Values of minimum direct gap and effective electron mass were calculated for 7 crystals of four elements using vdW-DF-cx in VASP and are tabulated here. The calculations use geometries relaxed earlier with PBEsol.

```
crystal	minimum direct gap (eV)	electron mass (mₑ)
CsGeI2Cl (Pmm2)	0.7	0.122
CsGeI2Br (Pmm2)	0.6	0.180
Cs2PNO6 (Pm)	3.0	1.082
Na2CdSnS4 (I-42m)	2.1	0.263
Rb2PNO6 (Pm)	3.1	1.241
ZrHf2SiO8 (I-4m2)	4.3	0.584
LaYAl2O6 (R32)	4.6	1.293
```

As a rule, the effective electron mass rises as the minimum direct gap rises, although individual crystals deviate. One exception is CsGeI2Cl compared with CsGeI2Br. Its minimum direct gap of 0.7 eV exceeds the 0.6 eV of CsGeI2Br, while its effective electron mass of 0.122 mₑ is smaller than the 0.180 mₑ of CsGeI2Br. The largest and smallest values of minimum direct gap are found for LaYAl2O6 (4.6 eV) and CsGeI2Br (0.6 eV) respectively. Of the crystals listed, 4 contain oxygen. Their mean minimum direct gap is 3.8 eV, while the others average 1.1 eV. The calculations say nothing about whether all of these crystals can be made, and some of them exist only on paper.